Calculated values of density of states near the Fermi level and defect formation energy for point defects in crystals that contain zirconium

Listed below are the density of states near the Fermi level and defect formation energy of 8 point defects in crystals that contain zirconium, each computed at the PBE level with VASP 6.6.1.

| crystal | crystal structure | defect | DOS within 0.4 eV of the Fermi level (states/eV per atom) | defect formation energy (eV) |
|---|---|---|---|---|
| ZrTi2N3 | P-3m1 | Ti-on-Zr antisite, cell of 24 atoms | 0.42 | -0.015 |
| ZrHf2TiN4 | Pmm2 | N vacancy (site 1 of 4), cell of 31 atoms | 0.38 | 3.394 |
| ZrAs | P6_3/mmc | As vacancy (site 1 of 2), cell of 31 atoms | 0.48 | 1.280 |
| Zr8CN7 | C2/m | Zr vacancy (site 4 of 4), cell of 31 atoms | 0.27 | 3.075 |
| Zr2HfN3 | P2/m | Hf vacancy, cell of 23 atoms | 0.27 | 2.577 |
| ZrTiH2 | P-4m2 | H vacancy (next to 4 Ti), cell of 31 atoms | 0.65 | 0.920 |
| ZrTaC2 | P4/mmm | Zr-on-Ta antisite, cell of 32 atoms | 0.25 | -0.659 |
| ZrHfN2 | P-6m2 | N interstitial, cell of 37 atoms | 0.24 | 2.988 |

Of the crystals in the table, the H vacancy in ZrTiH2 had the highest density of states near the Fermi level (0.65 states/eV per atom) and the N interstitial in ZrHfN2 the lowest density of states near the Fermi level (0.24 states/eV per atom). The data gave no indication that the density of states near the Fermi level and the defect formation energy were related.